Below are 8 point defects in crystals that contain tin with their maximum gap near the Fermi level and outward shift of the neighbours. The values come from calculations with LDA, run in CP2K 2026.2.

```
crystal     crystal structure                                               defect  max. gap near the Fermi level (eV)  mean outward shift of neighbours (Å)
Ge2SnTe2Se               P3m1                         Sn vacancy, cell of 23 atoms                                0.36                                  0.08
Sn2I3Br                  P3m1                   I-on-Br antisite, cell of 24 atoms                                1.48                                  0.07
SnS2                   P6_3mc            S vacancy (site 1 of 2), cell of 23 atoms                                0.22                                  0.02
SnSiO4               I4_1/amd                  Si-on-Sn antisite, cell of 36 atoms                                1.99                                 −0.03
MgSn3O4                  I4mm                  Sn-on-Mg antisite, cell of 32 atoms                                0.92                                 −0.04
ZrSn3O8                  Immm            O vacancy (site 3 of 3), cell of 23 atoms                                1.23                                 −0.04
GeSnO4                   Cmmm                  Ge-on-Sn antisite, cell of 24 atoms                                0.96                                 −0.10
Sn2SeS3                    Pm  Sn vacancy (next to 4 S and 2 Se), cell of 23 atoms                                0.53                                 −0.17
```

There is no clear link between the maximum gap near the Fermi level and the outward shift of the neighbours here. The outward shift of the neighbours ranges from −0.17 Å for the Sn vacancy in Sn2SeS3 to 0.08 Å for the Sn vacancy in Ge2SnTe2Se.